# Table of crystals of space group Cmmm with volume per atom and formation energy

The table below lists the volume per atom and formation energy of 8 crystals of space group Cmmm, all calculated with HSE06 in the unnamed code.

| crystal | volume per atom (Å³) | formation energy (eV/atom) |
|---|---|---|
| AlWSe2S2 | 20.54 | -0.4579 |
| MnCd2Re5Ge4 | 17.90 | 0.3226 |
| VMoGe4 | 14.58 | -0.1513 |
| Al6CoRh2Ru3 | 12.84 | -0.9780 |
| Al4Ni3Ag | 12.83 | -0.5380 |
| Al6Co2RhRu3 | 12.56 | -0.8094 |
| InWO4 | 11.94 | -1.7733 |
| GaAlN2 | 11.34 | -0.9858 |

As a rough rule, crystals with a higher formation energy here also tend to have a larger volume per atom, though not in every case. For MnCd2Re5Ge4 and AlWSe2S2, the formation energy is 0.3226 eV/atom and -0.4579 eV/atom, and the volume per atom is 17.90 Å³ and 20.54 Å³. Here the crystal with the higher formation energy has the smaller volume per atom, against the tendency. In this set, MnCd2Re5Ge4 has the highest formation energy, 0.3226 eV/atom, and InWO4 the lowest, -1.7733 eV/atom.